Computed densities of states near the Fermi level of selected crystals that contain nitrogen

The table lists the densities of states near the Fermi level of 10 crystals that contain nitrogen, calculated with PW91 in VASP 6.6.1. The calculations used crystal structures that had been relaxed beforehand with PBE. The column for mean atomic mass follows from the formula of each crystal and does not depend on the calculations.

```
crystal	mean atomic mass (u)	DOS within 0.2 eV of the Fermi level (states/eV per atom)
CaMgTa2N4 (I-4m2)	60.29	0.283
V3Ga2Ni3N2 (P-4m2)	49.64	0.752
Sc2Ni2Br3N3 (P-6m2)	48.90	0.381
Hf3Mo2N5 (Immm)	79.74	0.434
AuGeN (P6_3mc)	94.54	0.200
V3Zn3Ga2N2 (P-4m2)	51.64	0.716
Sc2CuSiN4 (P-6m2)	29.70	0.491
Ti4Cr2CN (P-3m1)	40.18	0.695
Sc2CoSiN4 (P-6m2)	29.12	0.769
ZrHfN2 (C2/m)	74.43	0.317
```

- The density of states near the Fermi level of Sc2CoSiN4, 0.769 states/eV per atom, is the highest value in the table, and that of AuGeN, 0.200 states/eV per atom, is the lowest.
- Crystals with a higher density of states near the Fermi level mostly have a lower mean atomic mass.
- Compared with Sc2CuSiN4, V3Ga2Ni3N2 has a higher density of states near the Fermi level (0.752 states/eV per atom against 0.491 states/eV per atom) but a higher mean atomic mass (49.64 u against 29.70 u), which runs against the trend.